## Calculated values of electron affinity, ionisation energy and band gap for films that contain phosphorus

For 21 films that contain phosphorus I calculated the electron affinity, ionisation energy and band gap with r2SCAN, running the calculations in GPAW 26.7.0. The results are in the table that follows. The crystal structures used here had already been relaxed with PBEsol.

| crystal | crystal structure | film | electron affinity (eV) | ionisation energy (eV) | band gap (eV) |
|---|---|---|---|---|---|
| AlP(110) | zinc blende | 11.6 Å | 4.5 | 6.02 | 1.6 |
| Al4GaP5(100) | Imm2 | 7.7 Å | 4.3 | 5.98 | 1.7 |
| Al2GaIn2P5(010) | Cm | 4.0 Å | 3.6 | 5.92 | 2.3 |
| BP(110) | zinc blende | 8.0 Å | 5.1 | 5.88 | 0.8 |
| Al2GaP3(010) | Imm2 | 11.6 Å | 4.3 | 5.83 | 1.5 |
| AlGa2P3(100) | I-4m2 | 5.8 Å | 5.1 | 5.76 | 0.7 |
| Al2Ga3AsP4(010) | Cm | 5.8 Å | 5.0 | 5.69 | 0.6 |
| Al2AsP(11-20) | R3m | 5.9 Å | 5.1 | 5.67 | 0.5 |
| GaInP2(11-20) | P3m1 | 8.0 Å | 3.7 | 5.67 | 2.0 |
| Al2GaAs2P(11-20) | P3m1 | 7.9 Å | 4.2 | 5.63 | 1.4 |
| Al5As4P(100) | Imm2 | 6.0 Å | 5.1 | 5.61 | 0.5 |
| GaP(110) | – | 10 Å, P at the surface | 4.4 | 5.59 | 1.2 |
| AlGa2AsP2(100) | I-4m2 | 5.9 Å | 5.0 | 5.53 | 0.5 |
| AlGa3As2P2(010) | Cm | 9.8 Å | 4.4 | 5.49 | 1.1 |
| Ga3AsP2(11-20) | P3m1 | 7.8 Å | 4.1 | 5.49 | 1.4 |
| GaIn4P5(100) | Imm2 | 8.2 Å | 3.9 | 5.49 | 1.6 |
| AlGa2As2P(100) | I-4m2 | 5.9 Å | 5.0 | 5.47 | 0.5 |
| Ga2AsP(100) | Pmn2_1 | 5.9 Å | 4.9 | 5.44 | 0.5 |
| AlGaBP3(010) | Imm2 | 3.6 Å | 3.9 | 5.41 | 1.6 |
| InP(110) | zinc blende | 18.7 Å | 4.0 | 5.41 | 1.4 |
| AlTlAsP(11-20) | P3m1 | 10.3 Å | 4.3 | 5.14 | 0.9 |

The 4 crystals that contain indium have a mean band gap of 1.8 eV, the others one of 1.0 eV. A larger electron affinity usually goes with a smaller band gap here. Compare BP(110) with Ga2AsP(100). Although BP(110) has the larger electron affinity, 5.1 eV against 4.9 eV, its band gap of 0.8 eV is larger than that of Ga2AsP(100), 0.5 eV.